For 17 crystals of four elements we calculated the minimum direct gaps with PBE in FLEUR, and the results are gathered in the table below. These calculations start from structures that had already been relaxed with PBE+D3(BJ). Note on the columns: the mean atomic mass follows from the formula alone and does not depend on the calculations.

| crystal | minimum direct gap (eV) | mean atomic mass (u) |
|---|---|---|
| Ca2H2BrCl (P4mm) | 3.98 | 32.92 |
| LiInNCl (R3m) | 1.09 | 42.80 |
| YCuCl2F2 (P4mm) | 1.83 | 43.56 |
| Al4TeSeS2 (P3m1) | 1.22 | 47.33 |
| CaMgCd2Cl8 (P2/m) | 3.82 | 47.73 |
| LuCuCl2F2 (P4mm) | 1.79 | 57.90 |
| ZrHf2TiS8 (P2/m) | 0.49 | 62.71 |
| ZrSnSeS3 (P3m1) | 1.28 | 64.18 |
| ZrSn4Se2S8 (P3m1) | 1.01 | 65.37 |
| GeSnSe2S2 (P2/m) | 0.59 | 68.90 |
| ZrSnSe3S (P3m1) | 0.88 | 79.82 |
| ScAsTeSe2 (R3m) | 0.33 | 81.08 |
| ZrHf3Se2S6 (Pm) | 0.65 | 81.42 |
| NaAuICl (Pmm2) | 1.29 | 95.58 |
| Sb2TeSeS (R3m) | 0.59 | 96.43 |
| BiSbTeSe2 (R3m) | 0.35 | 123.26 |
| BiSbTe2S (R3m) | 0.18 | 123.60 |

There is a general tendency for the minimum direct gap to be smaller in crystals whose mean atomic mass is higher, with some exceptions. One exception to this is NaAuICl, which has a higher mean atomic mass than ZrHf2TiS8 (95.58 u against 62.71 u), yet its minimum direct gap of 1.29 eV is larger than the 0.49 eV of ZrHf2TiS8. The same happens with LuCuCl2F2 and LiInNCl: although the mean atomic mass of LuCuCl2F2 is higher (57.90 u compared with 42.80 u), the minimum direct gap of LuCuCl2F2 is larger, at 1.79 eV against 1.09 eV for LiInNCl. Al4TeSeS2 and CaMgCd2Cl8 have nearly the same mean atomic mass, 47.33 u and 47.73 u, yet their minimum direct gap differs clearly, at 1.22 eV and 3.82 eV. The minimum direct gap ranges from 0.18 eV for BiSbTe2S up to 3.98 eV for Ca2H2BrCl.